Table of band gap and formation energy for crystals of three elements

This table gives the band gap and formation energy of 9 crystals of three elements as calculated with PBE+D3(BJ) in GPAW. The mean atomic mass is given for reference and is obtained from the formula alone.

| crystal | structure | band gap (eV) | mean atomic mass (u) | formation energy (eV/atom) |
|---|---|---|---|---|
| SnPb3O4 | Pm | 1.57 | 101 | −1.1778 |
| AlCuBr4 | Cmmm | 0.44 | 68 | −0.9047 |
| ZrSn4Se10 | P-3m1 | 0.27 | 90 | −0.5688 |
| ZrHf3Se8 | P-1 | 0.18 | 105 | −1.3378 |
| As4Te3S3 | C2/m | 0.17 | 78 | −0.0802 |
| MoSnS4 | Cm | 0.00 | 57 | −0.4670 |
| VTeSe | P-6m2 | 0.00 | 86 | −0.4723 |
| Ga4Se3S3 | P2/m | 0.00 | 61 | −0.5590 |
| InSb3Te6 | Cm | 0.00 | 125 | −0.1543 |

- Crystals with a higher formation energy tend to have a smaller band gap.
- Compare As4Te3S3 with VTeSe: although As4Te3S3 has the higher formation energy, −0.0802 eV/atom as opposed to −0.4723 eV/atom, its band gap (0.17 eV) is larger than that of VTeSe (0.00 eV).
- Splitting the table into the 3 crystals that contain tin and the rest gives mean band gap values of 0.61 eV and 0.13 eV.